## Computed shear modulus, maximum zone-centre phonon frequency without LO shift and density of crystals that contain oxygen

This memo covers 10 crystals that contain oxygen. For each one the table gives shear modulus, maximum zone-centre phonon frequency without LO shift and density, as calculated with PBE in the unnamed plane-wave code.

```
crystal             shear modulus (GPa)  max. phonon at Γ, no LO shift (cm⁻¹)  density (g/cm³)
OsO3 (ReO3 type)                  119.6                                 724.2              7.5
VCr2AlO6 (R3)                     110.0                                 631.8              4.7
Sr2NbAlO6 (P4/mmm)                106.0                                 725.7              5.3
KLaTi2O6 (Fm-3m)                  104.7                                 804.8              5.1
TaRuO4 (Cmmm)                      75.8                                 698.9              8.3
GeC2O6 (C2)                        75.2                                1113.3              3.8
LaScAl2O6 (P2_1/c)                 44.0                                 803.5              4.5
Ca4BiAsO (I4mm)                    33.2                                 335.9              4.3
ScB3O6 (C2)                        23.8                                1482.5              2.4
CsLiCrO4 (F-43m)                   12.2                                 913.9              3.1
```

Sorting by density mostly sorts by shear modulus as well: crystals with a higher density generally show a higher shear modulus. Compare TaRuO4 with VCr2AlO6: TaRuO4 has the higher density, 8.3 g/cm³ against 4.7 g/cm³, and still its shear modulus is lower, 75.8 GPa against 110.0 GPa. The shear modulus is highest for OsO3, at 119.6 GPa, and lowest for CsLiCrO4, at 12.2 GPa. PBE usually gives volumes slightly larger than measured, so densities come out slightly too low.